Volume per atom, Debye temperature and longitudinal speed of sound across crystals that contain phosphorus

The rows hold 17 crystals that contain phosphorus. Their volume per atom, Debye temperature and longitudinal speed of sound are calculated values, obtained with PBE in the unnamed code.

| crystal | volume per atom (Å³) | elastic Debye temperature (K) | longitudinal speed of sound (km/s) |
|---|---|---|---|
| TiSnP2N6 (Imm2) | 13.6 | 539.0 | 7.88 |
| ZrCoP2 (P4/nmm) | 14.4 | 508.9 | 6.69 |
| CaMgNb2P4 (P4/mmm) | 18.0 | 474.1 | 6.65 |
| Li2Zn2AsP (P-4m2) | 16.7 | 424.8 | 5.36 |
| ScPO4 (I-4) | 22.1 | 352.7 | 6.21 |
| InBAsP (P-4m2) | 19.4 | 351.8 | 5.25 |
| Ga6SbAs2P3 (C2) | 23.2 | 349.6 | 5.10 |
| InBSbP (R3m) | 22.3 | 342.9 | 4.97 |
| Ga7Sb3P4 (R3) | 24.3 | 329.3 | 4.88 |
| Ga4SbAs2P (P-42m) | 24.5 | 315.4 | 4.70 |
| Ga2SbP (P-4m2) | 25.1 | 306.7 | 4.64 |
| Sn4AsP3 (Pm-3m) | 22.6 | 292.8 | 4.51 |
| In3AsP2 (I-4m2) | 27.5 | 266.9 | 4.37 |
| AlIn3Sb2P2 (Cm) | 29.5 | 253.0 | 4.19 |
| In3As2P (I-4m2) | 28.5 | 248.8 | 4.14 |
| Al3In3Bi3AsP2 (Cm) | 30.2 | 221.6 | 3.75 |
| InPS4 (I-4) | 26.2 | 214.7 | 3.26 |

Crystals with a larger volume per atom tend to have a lower Debye temperature. AlIn3Sb2P2 and InPS4 go against this. AlIn3Sb2P2 has the larger volume per atom (29.5 Å³ against 26.2 Å³) but the higher Debye temperature (253.0 K against 214.7 K). Averaged over the 7 crystals that contain indium, the volume per atom is 26.2 Å³. Over all other crystals it is 20.4 Å³. At the top for volume per atom stands Al3In3Bi3AsP2, with 30.2 Å³. At the bottom stands TiSnP2N6, with 13.6 Å³.